Computed volume per atom and density for selected crystals that contain tin

For this exercise, the volume per atom and density of 10 crystals that contain tin were calculated with PBE, using the unnamed plane-wave code, and collected in the table below. The mean atomic mass needed no calculation of the kind described above, since it followed from the formula alone.

```
crystal,structure,mean atomic mass (u),volume per atom (Å³),density (g/cm³)
SiSn5,P-3m1,104,33.9,5.08
Sn2Bi2Te,P6mm,157,34.6,7.53
Mg3Sn3N,P3m1,63,21.3,4.94
Sn2As2Te,P4mm,103,29.9,5.72
Cu2Sn,P-3m1,82,19.7,6.91
Si2Sn3,P6_3/mmc,82,24.5,5.59
LiSn2,cubic Laves,81,28.4,4.77
Si2SnB3,Cmmm,35,13.7,4.19
SnO2,Pm,50,12.6,6.63
VSn,R-3m,85,18.3,7.71
```

Reading down the column, we found the largest volume per atom for Sn2Bi2Te (34.6 Å³) and the smallest volume per atom for SnO2 (12.6 Å³). As a rule, though not without exceptions, the crystals with the larger volume per atom were also those with the higher mean atomic mass. This did not hold for LiSn2 and VSn. Although the volume per atom was larger for LiSn2 (28.4 Å³) than for VSn (18.3 Å³), the mean atomic mass of LiSn2 (81 u) was lower than that of VSn (85 u).